On the density and band gap of crystals of three elements

The table below lists the density and band gap of 11 crystals of three elements, as calculated with PBEsol in the unnamed plane-wave code.

| crystal | density (g/cm³) | band gap (eV) |
|---|---|---|
| Mg2H2O3 (P-3m1) | 2.8 | 3.88 |
| CaTiO3 (cubic perovskite) | 4.0 | 1.89 |
| RbMnF3 (cubic perovskite) | 4.4 | 1.37 |
| In2CdO4 (spinel) | 6.9 | 0.97 |
| GaAlAs2 (Pc) | 4.5 | 0.77 |
| Zn2SnO4 (spinel) | 6.5 | 0.44 |
| Mo5SiB2 (I4/mcm) | 8.9 | 0.00 |
| LaMnO3 (R-3c) | 7.0 | 0.00 |
| NbZn3Ga3 (R-3m) | 7.2 | 0.00 |
| CaAgI (P4/nmm) | 5.5 | 0.00 |
| Mn3GaN (Pm-3m) | 8.0 | 0.00 |

No crystal in the table exceeded Mo5SiB2 in density (8.9 g/cm³), and none fell below Mg2H2O3 (2.8 g/cm³). On the whole, where the band gap was larger, the density was lower. One exception was In2CdO4, whose band gap of 0.97 eV was larger than the 0.00 eV of CaAgI, while its density, 6.9 g/cm³, was higher than that of CaAgI, 5.5 g/cm³.